## Point defects in crystals that contain silicon and their calculated defect formation energy and maximum shift of a host atom

For 10 point defects in crystals that contain silicon, the following table gives the defect formation energy and maximum shift of a host atom as calculated with PBE in Quantum ESPRESSO.

\begin{tabular}{lrrrr}
\hline
crystal & crystal structure & defect & defect formation energy (eV) & max. shift of a host atom (Å) \\
\hline
Si2GeN4 & Pm & Ge vacancy (site 2 of 2), cell of 27 atoms & 8.60 & 0.187 \\
Si3GeO8 & Cmmm & Si vacancy (site 1 of 2), cell of 23 atoms & 13.52 & 0.173 \\
Mo3Si & Pm-3n & Si vacancy, cell of 31 atoms & 3.45 & 0.029 \\
Si3Sn & R3m & Si-on-Sn antisite, cell of 28 atoms & 0.09 & 0.184 \\
Si7Ge2Sn & R3m & F interstitial, cell of 31 atoms & -1.79 & 0.074 \\
Si & diamond & O interstitial, cell of 55 atoms & -2.37 & 0.387 \\
Si3N4 & P6\_3/m & Li interstitial, cell of 29 atoms & 2.22 & 0.066 \\
Si2GeC & P-4m2 & Si-on-Ge antisite, −1\% biaxial strain in the (001) plane, cell of 32 atoms & -0.25 & 0.037 \\
SiGe & Pmma & Ge vacancy, cell of 31 atoms & 3.04 & 0.441 \\
SiGeSn2 & R3m & Sn-on-Ge antisite, cell of 28 atoms & 0.16 & 0.129 \\
\hline
\end{tabular}

The defect formation energy ranges from -2.37 eV for the O interstitial in Si to 13.52 eV for the Si vacancy in Si3GeO8. Across the table, the maximum shift of a host atom gives no clear indication of the defect formation energy.

Only neutral defects appear, and the reference for exchanged atoms is the pure elements.